Calculations with PBE in VASP provided the density, formation energy and volume per atom of the 8 crystals that contain zirconium listed here. Because PBE usually yields volumes slightly above the measured ones, the resulting densities are slightly underestimated.

\begin{tabular}{lrrr}
\hline
crystal & density (g/cm³) & formation energy (eV/atom) & volume per atom (Å³) \\
\hline
ZrSnO4 (P2/c) & 5.24 & -2.50 & 14.475 \\
ZrSnSe4 (Imma) & 5.25 & -0.78 & 27.737 \\
Zr2TiAl (Heusler) & 5.35 & -0.16 & 19.980 \\
ZrTi4N5 (I4/m) & 5.76 & -1.70 & 10.170 \\
Ba3Mg2Zr3Sb10 (Amm2) & 6.33 & -0.46 & 28.462 \\
Zr6HfGeO16 (C2) & 6.40 & -3.22 & 11.403 \\
ZrTa3Si2 (Pmc2\_1) & 11.27 & -0.60 & 16.943 \\
ZrHfIr6B (P4mm) & 17.71 & -0.75 & 14.937 \\
\hline
\end{tabular}

Of the crystals listed, Zr2TiAl has the highest formation energy (-0.16 eV/atom) and Zr6HfGeO16 the lowest (-3.22 eV/atom). In general, the formation energy is higher where the volume per atom is larger. ZrSnSe4 and ZrTa3Si2 run against this tendency. The volume per atom is 27.737 Å³ for ZrSnSe4 and 16.943 Å³ for ZrTa3Si2, but the formation energy of ZrSnSe4, -0.78 eV/atom, is lower than that of ZrTa3Si2, -0.60 eV/atom.